# Calculated elastic constant C33, elastic constant C44, elastic constant C13 and mean nearest-neighbour distance for crystals that contain bismuth

The table holds calculated elastic constant C33, elastic constant C44, elastic constant C13 and mean nearest-neighbour distance for 7 crystals that contain bismuth. All runs used r2SCAN in the unnamed code.

\begin{tabular}{lrrrrr}
\hline
crystal & structure & C33 (GPa) & C44 (GPa) & C13 (GPa) & mean nearest-neighbour distance (Å) \\
\hline
Li2NbBiO6 & R-3 & 228 & 98.9 & 98.7 & 1.967 \\
MgBi2O6 & P4\_2/mnm & 294 & 69.6 & 102.4 & 2.087 \\
Ca2ScBiO6 & R-3 & 155 & 70.8 & 77.8 & 2.134 \\
LiMgBi & P4/nmm & 65 & 29.8 & 19.3 & 2.892 \\
In2CuBiSe2 & I-4m2 & 60 & 22.3 & 41.4 & 2.605 \\
NaBiSe2 & R-3m & 53 & 23.2 & 22.6 & 2.977 \\
ScAlBi2O6 & P-6m2 & 236 & 87.7 & 131.8 & 2.046 \\
\hline
\end{tabular}

I find the largest mean nearest-neighbour distance for NaBiSe2 (2.977 Å) and the smallest for Li2NbBiO6 (1.967 Å). On the whole, a higher elastic constant C44 mostly comes with a smaller mean nearest-neighbour distance here. Ca2ScBiO6 and MgBi2O6 do not fit the tendency. With 70.8 GPa against 69.6 GPa, Ca2ScBiO6 has the higher elastic constant C44, while its mean nearest-neighbour distance of 2.134 Å is larger than the 2.087 Å of MgBi2O6.